We calculated the work function and mean nearest-neighbour distance of 15 single layers with LDA, using SIESTA. The results are summarized in the table.

| crystal | work function (eV) | mean nearest-neighbour distance (Å) |
|---|---|---|
| CdO | 4.19 | 2.19 |
| CoC2S2N2 | 4.58 | 1.42 |
| HfTeS2 | 4.68 | 2.56 |
| NiTe | 4.78 | 2.48 |
| CoTe2 | 4.95 | 2.52 |
| TiSiTe | 4.99 | 2.64 |
| PtTeSe | 5.02 | 2.60 |
| SiSnTe | 5.09 | 2.88 |
| Ge2P2Te | 5.09 | 2.42 |
| HfWTe4 | 5.17 | 2.76 |
| CuO | 5.31 | 1.92 |
| NbCrS4 | 5.62 | 2.35 |
| NbSeS | 5.91 | 2.50 |
| IrMoO4 | 6.72 | 2.01 |
| AgF | 7.32 | 2.33 |

No clear trend links the mean nearest-neighbour distance to the work function in the data shown.